## Table: work function, density of states near the Fermi level and net spin moment per atom of films with (100) faces that contain cobalt

This table covers 8 films with (100) faces that contain cobalt. It shows work function, density of states near the Fermi level and net spin moment per atom. These were computed with r2SCAN, using the unnamed code. Geometry: relaxed with PBE before the calculations shown here.

| crystal | crystal structure | film | work function (eV) | DOS within 0.2 eV of the Fermi level (states/eV per atom) | net moment per atom (μB) |
|---|---|---|---|---|---|
| Fe2CoNi(100) | Imm2 | 7.4 Å | 4.2 | 0.9 | 2.1 |
| CoPd(100) | C2/m | 17.4 Å | 4.8 | 0.9 | 1.2 |
| FeCo5Ru(100) | – | 8 Å, Ru at the surface | 4.5 | 0.8 | 2.0 |
| Fe2Co5(100) | – | 8 Å, Fe at the surface | 4.2 | 0.7 | 2.2 |
| Co2Cu(100) | I4/mmm | 6.4 Å | 4.4 | 0.7 | 1.3 |
| MnFeCo5(100) | – | 8 Å, Mn at the surface | 3.9 | 0.7 | 2.3 |
| Fe7Co2C3(100) | – | 8 Å, Co at the surface | 4.1 | 0.6 | 1.7 |
| FeCo(100) | Cmmm | 9.9 Å | 3.8 | 0.5 | 2.4 |

Compare work function and density of states near the Fermi level. In most cases, the crystal with the larger work function also has the higher density of states near the Fermi level. FeCo5Ru(100) and Fe2CoNi(100) are one exception. The work function of FeCo5Ru(100) is larger (4.5 eV against 4.2 eV). But its density of states near the Fermi level is lower (0.8 states/eV per atom against 0.9 states/eV per atom).